## Calculated mean nearest-neighbour distance and electronic permittivity of crystals of two elements

I calculated the mean nearest-neighbour distance and electronic permittivity of 13 crystals of two elements with r2SCAN+D3(BJ)-ATM, using the unnamed plane-wave code, and collected the results in the table below. The column with the mean atomic mass comes from the formulas, not from the calculations.

```json
[
  {"crystal": "NaBr (rock salt)", "mean atomic mass (u)": 51.45, "mean nearest-neighbour distance (Å)": 2.951, "electronic relative permittivity": 2.749},
  {"crystal": "NaH (rock salt)", "mean atomic mass (u)": 12.00, "mean nearest-neighbour distance (Å)": 2.376, "electronic relative permittivity": 2.886},
  {"crystal": "CO2 (I-42d)", "mean atomic mass (u)": 14.67, "mean nearest-neighbour distance (Å)": 1.390, "electronic relative permittivity": 3.090},
  {"crystal": "MgS (wurtzite)", "mean atomic mass (u)": 28.18, "mean nearest-neighbour distance (Å)": 2.440, "electronic relative permittivity": 3.762},
  {"crystal": "LiH (rock salt)", "mean atomic mass (u)": 3.97, "mean nearest-neighbour distance (Å)": 1.982, "electronic relative permittivity": 3.939},
  {"crystal": "Si3N4 (P31c)", "mean atomic mass (u)": 20.04, "mean nearest-neighbour distance (Å)": 1.724, "electronic relative permittivity": 4.010},
  {"crystal": "TeO3 (R-3c)", "mean atomic mass (u)": 43.90, "mean nearest-neighbour distance (Å)": 1.915, "electronic relative permittivity": 4.534},
  {"crystal": "MgS (rock salt)", "mean atomic mass (u)": 28.18, "mean nearest-neighbour distance (Å)": 2.589, "electronic relative permittivity": 4.902},
  {"crystal": "AlS (P6_3mc)", "mean atomic mass (u)": 29.52, "mean nearest-neighbour distance (Å)": 2.306, "electronic relative permittivity": 5.319},
  {"crystal": "SnS2 (P4_2/nmc)", "mean atomic mass (u)": 60.94, "mean nearest-neighbour distance (Å)": 2.415, "electronic relative permittivity": 5.710},
  {"crystal": "HfS2 (CdI2 type)", "mean atomic mass (u)": 80.87, "mean nearest-neighbour distance (Å)": 2.542, "electronic relative permittivity": 7.390},
  {"crystal": "GaP (zinc blende)", "mean atomic mass (u)": 50.35, "mean nearest-neighbour distance (Å)": 2.352, "electronic relative permittivity": 9.309},
  {"crystal": "WS2 (P6_3/mmc)", "mean atomic mass (u)": 82.65, "mean nearest-neighbour distance (Å)": 2.406, "electronic relative permittivity": 10.587}
]
```

On the whole, a higher electronic permittivity goes with a higher mean atomic mass in this table. This does not hold for Si3N4 and NaBr: Si3N4 has the higher electronic permittivity of the two, 4.010 against 2.749, and still the lower mean atomic mass, 20.04 u against 51.45 u. I find the highest electronic permittivity for WS2 (10.587) and the lowest electronic permittivity for NaBr (2.749).